### Crystals of space group Im-3m, calculated electron mean free path at 300 K, elastic constant C44 and minimum optical phonon frequency

This table covers 6 crystals of space group Im-3m. Listed are electron mean free path at 300 K, elastic constant C44 and minimum optical phonon frequency, calculated at the PBEsol level with the unnamed plane-wave code.

| crystal | electron mean free path at 300 K (nm) | C44 (GPa) | min. optical phonon at Γ (cm⁻¹) |
|---|---|---|---|
| V7Cu | 2.26 | 48.27 | 131 |
| Ti3W5 | 3.54 | 63.31 | 116 |
| V3W5 | 19.21 | 94.31 | 148 |
| Nb3W5 | 22.57 | 99.55 | 142 |
| Ta3W5 | 23.53 | 101.07 | 143 |
| TaW7 | 23.25 | 143.00 | 140 |

In most pairs of crystals, the one with the higher elastic constant C44 also has the longer electron mean free path at 300 K. The tendency does not hold for TaW7 and Ta3W5. With elastic constant C44 values of 143.00 GPa and 101.07 GPa, the electron mean free path at 300 K of TaW7 is shorter: 23.25 nm against 23.53 nm. At the top of the electron mean free path at 300 K range is Ta3W5 with 23.53 nm. At the bottom is V7Cu with 2.26 nm.